### Elastic constant C33, Young's modulus and formation energy across a set of crystals of space group P3m1 that contain oxygen

The values in this table were calculated, not taken from elsewhere: elastic constant C33, Young's modulus and formation energy for 10 crystals of space group P3m1 that contain oxygen, from r2SCAN runs in the unnamed code.

\begin{tabular}{lrrr}
\hline
crystal & C33 (GPa) & Young's modulus (GPa) & formation energy (eV/atom) \\
\hline
Zn5CdS3O3 & 169.24 & 76.7 & -1.135 \\
MgZn3O4 & 201.34 & 120.2 & -1.940 \\
MgCdO2 & 197.99 & 84.0 & -1.970 \\
MgZn2O3 & 236.97 & 120.4 & -2.043 \\
Mg2ZnCdO4 & 195.95 & 100.5 & -2.100 \\
MgZnO2 & 180.37 & 124.8 & -2.247 \\
Rb2KNb3O9 & 212.64 & 86.0 & -2.725 \\
Rb2KTa2NbO9 & 252.82 & 90.1 & -2.814 \\
Rb2KTa3O9 & 276.03 & 118.9 & -2.862 \\
SrCeO3 & 126.83 & 90.6 & -3.356 \\
\hline
\end{tabular}

Zn5CdS3O3 had the highest formation energy in the table (-1.135 eV/atom), and SrCeO3 had the lowest formation energy (-3.356 eV/atom). Across these crystals, knowing the formation energy told little about the elastic constant C33. Taking only the 5 crystals that contain zinc, I got a mean formation energy of -1.893 eV/atom. The others gave a mean of -2.745 eV/atom.